Density and band gap in a set of crystals that contain cadmium

Listed below are 16 crystals that contain cadmium together with their density and band gap, as obtained from calculations with PBE in Quantum ESPRESSO 7.5.

```json
[
  {"crystal": "Cd3Pt3SnSb", "structure": "Pm", "density (g/cm³)": 11.3, "band gap (eV)": 0.000},
  {"crystal": "BaCdPt", "structure": "P-6m2", "density (g/cm³)": 8.3, "band gap (eV)": 0.000},
  {"crystal": "ZrCd", "structure": "P4/nmm", "density (g/cm³)": 7.6, "band gap (eV)": 0.000},
  {"crystal": "Sr2Cd5Co5", "structure": "P-6m2", "density (g/cm³)": 7.0, "band gap (eV)": 0.000},
  {"crystal": "Cd3BiP", "structure": "Cmme", "density (g/cm³)": 7.0, "band gap (eV)": 0.000},
  {"crystal": "Cd4SnTeSe4", "structure": "R3m", "density (g/cm³)": 6.7, "band gap (eV)": 0.000},
  {"crystal": "CdHgS2", "structure": "Pmn2_1", "density (g/cm³)": 5.9, "band gap (eV)": 0.189},
  {"crystal": "BeCdO2", "structure": "P3m1", "density (g/cm³)": 5.6, "band gap (eV)": 0.782},
  {"crystal": "Cd8Te3Se5", "structure": "Cm", "density (g/cm³)": 5.4, "band gap (eV)": 0.405},
  {"crystal": "Cd4TeSe3", "structure": "P-43m", "density (g/cm³)": 5.4, "band gap (eV)": 0.393},
  {"crystal": "CdIBr", "structure": "P4/nmm", "density (g/cm³)": 5.3, "band gap (eV)": 0.000},
  {"crystal": "Cd3SeS2", "structure": "I-4m2", "density (g/cm³)": 4.9, "band gap (eV)": 0.762},
  {"crystal": "MgCdO2", "structure": "P3m1", "density (g/cm³)": 4.8, "band gap (eV)": 0.858},
  {"crystal": "Cd2SO4", "structure": "P2/c", "density (g/cm³)": 4.3, "band gap (eV)": 1.744},
  {"crystal": "Ca2MgCdF8", "structure": "Pmm2", "density (g/cm³)": 3.9, "band gap (eV)": 4.817},
  {"crystal": "Ca2CdGeO5", "structure": "Pmm2", "density (g/cm³)": 3.1, "band gap (eV)": 1.823}
]
```

The density ranges from 3.1 g/cm³ for Ca2CdGeO5 to 11.3 g/cm³ for Cd3Pt3SnSb. Crystals with a higher density tend to have a smaller band gap, although the relation is not strict. Against this tendency, CdHgS2 has a higher density than CdIBr (5.9 g/cm³ and 5.3 g/cm³) but a larger band gap (0.189 eV and 0.000 eV). Averaged over the 4 crystals that contain oxygen, the density is 4.5 g/cm³. The average for the other crystals is 6.6 g/cm³.